**Calculated elastic constant C13 and Young's modulus of crystals of space group I4_1/a**

The table reports elastic constant C13 and Young's modulus for 10 crystals of space group I4_1/a. These values were not measured but calculated, with MACE-MPA-0 in MACE.

| crystal | C13 (GPa) | Young's modulus (GPa) |
|---|---|---|
| SrWS4 | 30.91 | 40.8 |
| In4Au | 32.77 | 23.6 |
| BaTeO4 | 38.98 | 64.2 |
| Au2PbO4 | 43.19 | 83.9 |
| K2Si2O5 | 50.01 | 69.7 |
| CeAsO4 | 85.45 | 116.6 |
| ScAsO4 | 99.93 | 153.5 |
| ZrCo2H4 | 118.59 | 173.4 |
| ZrNb2H4 | 135.18 | 172.9 |
| NbO2 | 166.09 | 184.9 |

A broad positive relation between elastic constant C13 and Young's modulus is seen: the crystals with a higher elastic constant C13 mostly show a higher Young's modulus. The tendency does not hold for In4Au and SrWS4. With an elastic constant C13 of 32.77 GPa, In4Au exceeds SrWS4 (30.91 GPa), but its Young's modulus, 23.6 GPa, is lower than that of SrWS4, 40.8 GPa. Values of the elastic constant C13 range from 30.91 GPa for SrWS4 to 166.09 GPa for NbO2.